Calculated ionisation energy, band gap and electron affinity of films that contain hafnium

For 11 films that contain hafnium, the table reports ionisation energy, band gap and electron affinity as obtained from calculations with LDA. These calculations were carried out in GPAW 26.7.0. Before these calculations, all structures had been relaxed with PBEsol.

```
crystal            crystal structure                     film  ionisation energy (eV)  band gap (eV)  electron affinity (eV)
Zr3Hf2O10(001)                     –   8 Å, Hf at the surface                     5.7          3.087                     2.6
Hf3Sn3Te2S10(110)                  –   8 Å, Te at the surface                     5.8          0.258                     5.5
HfSO(001)                      P2_13                    5.6 Å                     6.1          2.512                     3.5
ZrHfSO3(010)                       –   10 Å, S at the surface                     7.2          2.268                     4.9
HfSnS3(010)                     Pnma                    5.5 Å                     5.9          1.516                     4.4
Hf3Sn3Se2S10(110)                  –   8 Å, Se at the surface                     6.2          0.663                     5.6
HfO2(100)                          –   9 Å, Hf at the surface                     5.6          3.195                     2.4
ZrHfSeO3(010)                      –  10 Å, Se at the surface                     6.6          1.819                     4.8
HfTiO4(100)                     C2/m                   15.1 Å                     6.3          2.030                     4.3
Zr4HfO10(101)                   I4/m                    8.5 Å                     6.7          3.843                     2.8
Hf3Ti2O10(100)                     –   9 Å, Ti at the surface                     6.3          1.432                     4.9
```

In most cases, a larger electron affinity goes with a smaller band gap. A counterexample is found in ZrHfSO3(010) and HfSnS3(010). With 4.9 eV against 4.4 eV, ZrHfSO3(010) has the larger electron affinity. With 2.268 eV against 1.516 eV, its band gap is still larger than that of HfSnS3(010). The electron affinity ranges from 2.4 eV for HfO2(100) to 5.6 eV for Hf3Sn3Se2S10(110). The mean electron affinity is 3.8 eV over the 8 crystals that contain oxygen. Over all other crystals it is 5.2 eV.